Data set on helium interstitials: maximum shift of a host atom and defect formation energy

Listed below are 11 helium interstitials and their maximum shift of a host atom and defect formation energy, each computed in the unnamed plane-wave code with PBEsol.

| crystal | crystal structure | defect | max. shift of a host atom (Å) | defect formation energy (eV) |
|---|---|---|---|---|
| Nb3S4 | P6_3/m | He interstitial, cell of 29 atoms | 0.003 | 0.03 |
| PaNa3F8 | I4/mmm | He interstitial, cell of 25 atoms | 0.030 | 0.28 |
| GaAlSb2 | P3m1 | He interstitial, cell of 37 atoms | 0.039 | 0.38 |
| Cd2SeS | I-42d | He interstitial, cell of 41 atoms | 0.090 | 0.48 |
| Na3InP2O8 | C2/m | He interstitial, cell of 43 atoms | 0.113 | 0.60 |
| Rh3Si2 | P-3m1 | He interstitial, −1% biaxial strain in the (0001) plane, cell of 31 atoms | 0.040 | 1.97 |
| ThAu2 | P6/mmm | He interstitial, cell of 37 atoms | 0.344 | 2.13 |
| Sc4Ir7Si6 | Im-3m | He interstitial, cell of 35 atoms | 0.618 | 2.56 |
| AgPd2Sn | P4/mmm | He interstitial, cell of 33 atoms | 0.230 | 2.90 |
| ThLuAl6 | P-6m2 | He interstitial, cell of 25 atoms | 0.340 | 2.95 |
| MoN | P6_3mc | He interstitial, cell of 33 atoms | 0.126 | 4.43 |

The lowest defect formation energy was calculated for the He interstitial in Nb3S4, 0.03 eV, whereas the He interstitial in MoN reaches the highest defect formation energy in the set, 4.43 eV. When the crystals are compared in pairs, the one with the higher defect formation energy usually also has the larger maximum shift of a host atom. Compare the He interstitial in MoN and the He interstitial in ThAu2: the defect formation energy is higher for the He interstitial in MoN (4.43 eV against 2.13 eV), whereas the maximum shift of a host atom of the He interstitial in MoN is smaller (0.126 Å against 0.344 Å). This does not follow the tendency. Similarly, the results for the He interstitial in ThLuAl6 and the He interstitial in Sc4Ir7Si6 do not fit the tendency. With 2.95 eV and 2.56 eV, respectively, the defect formation energy is higher for the He interstitial in ThLuAl6, but the maximum shift of a host atom of the He interstitial in ThLuAl6, 0.340 Å, is smaller than that of the He interstitial in Sc4Ir7Si6, 0.618 Å.

Only neutral defects are treated, and atoms added or removed are exchanged with the pure elements.